Comparing effective hole mass, effective electron mass, volume per atom and density among crystals that contain silicon

In this example we consider 6 crystals that contain silicon. For each of them the effective hole mass, effective electron mass, volume per atom and density were calculated at the optB88-vdW level using VASP 6.6.1, and the results are collected in the following table. Not every crystal in this list is known to be makeable. Calculations of this kind cannot decide that, and some of these crystals exist only on paper.

\begin{tabular}{lrrrrr}
\hline
crystal & structure & hole mass (mₑ) & electron mass (mₑ) & volume per atom (Å³) & density (g/cm³) \\
\hline
SiGe2SnO8 & Immm & 1.39 & 0.248 & 9.95 & 5.843 \\
ZrSiC2 & P6\_3mc & 0.71 & 0.499 & 13.45 & 4.425 \\
MgCu2SiSe2S2 & Fmm2 & 0.49 & 0.177 & 20.64 & 4.038 \\
AlSiTe & R-3m & 0.31 & 0.385 & 27.62 & 3.660 \\
Si3Ge2 & R-3m & 0.15 & 0.273 & 21.84 & 3.490 \\
MgSiAsP & I2\_12\_12\_1 & 0.29 & 0.347 & 22.48 & 2.923 \\
\hline
\end{tabular}

Of the crystals in the table, SiGe2SnO8 has the highest density, 5.843 g/cm³, and MgSiAsP has the lowest, 2.923 g/cm³. There is a general tendency for the density to be higher where the effective hole mass is larger. The trend does not hold for MgSiAsP and Si3Ge2. Although the effective hole mass of MgSiAsP is larger (0.29 mₑ compared with 0.15 mₑ), its density of 2.923 g/cm³ is lower than the 3.490 g/cm³ of Si3Ge2.